We calculated the mean nearest-neighbour distance, density and band gap of 8 crystals of space group P4/nbm that contain oxygen. The method was PBEsol, and the program was Quantum ESPRESSO. The results are in the table. No calculation was needed for the mean atomic mass. The formula fixed it.

```
crystal     mean atomic mass (u)  mean nearest-neighbour distance (Å)  density (g/cm³)  band gap (eV)
BaRu2PbO6                  64.27                                2.113            8.612           0.00
ZrHfO4                     55.62                                2.073            8.532           3.84
YNbO4                      40.97                                1.960            5.702           3.62
HfTiO4                     48.39                                1.915            7.807           3.03
ZrTiO4                     33.85                                1.913            5.419           3.00
ZrGeO4                     37.98                                1.861            6.148           3.58
Na2SrV4O12                 27.86                                1.808            3.162           2.99
ZrSiO4                     30.55                                1.757            5.247           3.44
```

Of all the crystals, ZrHfO4 reached the largest band gap: 3.84 eV. BaRu2PbO6 had the smallest band gap: 0.00 eV. No clear pattern connected mean atomic mass with band gap among these crystals. Measured band gaps are usually larger than those from PBEsol.